# A look at mean nearest-neighbour distance, density and maximum atomic spin moment in crystals that contain vanadium

For 15 crystals that contain vanadium, we calculated the mean nearest-neighbour distance, density and maximum atomic spin moment. The calculations used LDA and were carried out in VASP. The mean atomic mass comes from the formula alone, not from the calculations.

```
crystal	structure	mean nearest-neighbour distance (Å)	density (g/cm³)	mean atomic mass (u)	max. spin moment of an atom (μB)
Ti2NbVCr2N6	P3m1	2.0520	6.62	35.6	1.9
Ti2NbVCr2N6	P-3m1	2.0533	6.63	35.6	1.8
VGaAg2Te4	I-4	2.6116	6.13	105.9	1.8
TiTaNbVO8	Cm	1.8830	5.60	41.7	1.7
V4CdHgO8	F-43m	2.0152	6.75	46.1	1.7
NbVO4	I-4m2	1.9555	4.95	34.6	1.6
TaNbV2O8	Pm	1.9193	6.59	42.0	1.5
NbVO4	Pmn2_1	1.9270	5.48	34.6	1.4
NbV3O8	C222	1.9034	4.71	31.1	1.2
VO2	fluorite	2.0159	5.46	27.6	1.1
Hf3VO8	Amm2	1.9909	9.77	59.5	1.0
HfTiV2O8	Imm2	1.8874	6.15	38.0	0.9
HfVO4	Pmc2_1	1.8547	4.85	48.9	0.8
SrCaVO4	I4mm	2.0219	4.82	34.7	0.7
VMoN2	P4/mmm	2.0784	7.99	43.7	0.0
```

There is no clear link between the mean nearest-neighbour distance and the maximum atomic spin moment in these crystals. The mean nearest-neighbour distance barely separates Ti2NbVCr2N6 (P-3m1) (2.0533 Å) from VMoN2 (2.0784 Å). The maximum atomic spin moment does, at 1.8 μB and 0.0 μB. Of all the crystals here, Ti2NbVCr2N6 (P3m1) has the largest maximum atomic spin moment, at 1.9 μB. VMoN2 has the smallest, at 0.0 μB.

With LDA, crystals usually come out slightly too small. Their densities are then slightly too high.